Computed defect formation energy, maximum shift of a host atom and outward shift of the neighbours of point defects in crystals that contain niobium

I calculated the defect formation energy, maximum shift of a host atom and outward shift of the neighbours of 8 point defects in crystals that contain niobium with PBEsol in the unnamed code, and the results are in the table below.

| crystal | crystal structure | defect | defect formation energy (eV) | max. shift of a host atom (Å) | mean outward shift of neighbours (Å) |
|---|---|---|---|---|---|
| Ba2LaNbO6 | C2/m | Nb-on-La antisite, cell of 40 atoms | 2.8 | 0.474 | -0.276 |
| NbVO4 | P2_1 | O vacancy (site 3 of 4), cell of 35 atoms | 5.1 | 0.337 | 0.231 |
| K2TaNbO6 | Pmm2 | O vacancy (site 5 of 5), cell of 29 atoms | 5.3 | 0.293 | 0.293 |
| CaNbPd6 | P4/mmm | Pd vacancy (next to 4 Nb and 8 Pd), cell of 31 atoms | 2.1 | 0.093 | -0.060 |
| TaNbP2 | Cm | P-on-Ta antisite (site 1 of 3), cell of 36 atoms | 4.2 | 0.084 | -0.005 |
| HfTi2NbN4 | C2/m | Hf-on-Ti antisite, cell of 32 atoms | 0.1 | 0.078 | 0.038 |
| Nb2Al3Ni | P6_3/mmc | Al-on-Nb antisite, cell of 36 atoms | 1.5 | 0.050 | 0.020 |
| NbMo2 | CdI2 type | Nb-on-Mo antisite, cell of 27 atoms | -0.2 | 0.025 | 0.021 |

Of all the crystals here, the O vacancy in K2TaNbO6 has the highest defect formation energy (5.3 eV), while the Nb-on-Mo antisite in NbMo2 has the lowest (-0.2 eV). Crystals with a higher defect formation energy mostly have a larger maximum shift of a host atom as well. Compare the O vacancy in K2TaNbO6 and the Nb-on-La antisite in Ba2LaNbO6: the defect formation energy is higher for the O vacancy in K2TaNbO6 (5.3 eV, against 2.8 eV), but the maximum shift of a host atom is smaller (0.293 Å, against 0.474 Å). For the 3 crystals that contain oxygen, the average defect formation energy is 4.4 eV. For all the others it is 1.5 eV.

The defects are neutral, and their energies are for atoms exchanged with the pure elements.